The following table gives 6 crystals that contain lead together with their electronic permittivity, minimum optical phonon frequency and effective electron mass, as obtained from r2SCAN calculations run in the unnamed plane-wave code. The mean atomic mass, by contrast, is not a result of the calculations. It can be found from the formula.

```
crystal            structure  electronic relative permittivity  min. optical phonon at Γ (cm⁻¹)  electron mass (mₑ)  mean atomic mass (u)
Cd2PbSe2S              I-4m2                             6.558                               18               0.280                 103.7
ZrSn2Pb3O9              Pmm2                             5.442                              -71               0.405                  72.9
PbZrO3      cubic perovskite                             6.173                             -135               0.289                  69.3
BaZr2PbO6               Pmm2                             4.949                               41               0.720                  62.3
Si2PbN4                I-42d                             6.628                              112               0.301                  45.6
LiPbBO4                  I-4                             4.175                              166               0.612                  41.3
```

A higher mean atomic mass and a lower minimum optical phonon frequency tend to go together in these crystals, even if not every crystal fits the pattern. Look at Cd2PbSe2S and PbZrO3 to see that the rule is not strict: Cd2PbSe2S has a higher mean atomic mass (103.7 u against 69.3 u), but a higher minimum optical phonon frequency (18 cm⁻¹ against -135 cm⁻¹). Of all the crystals in the table, LiPbBO4 has the highest minimum optical phonon frequency, at 166 cm⁻¹, and PbZrO3 the lowest minimum optical phonon frequency, at -135 cm⁻¹. Averaged over the 3 crystals that contain zirconium, the minimum optical phonon frequency is -55 cm⁻¹. For the remaining crystals the average is 99 cm⁻¹. The phonon frequencies in the table include negative values. By convention these represent imaginary frequencies, which indicate that this form of the structure is not stable.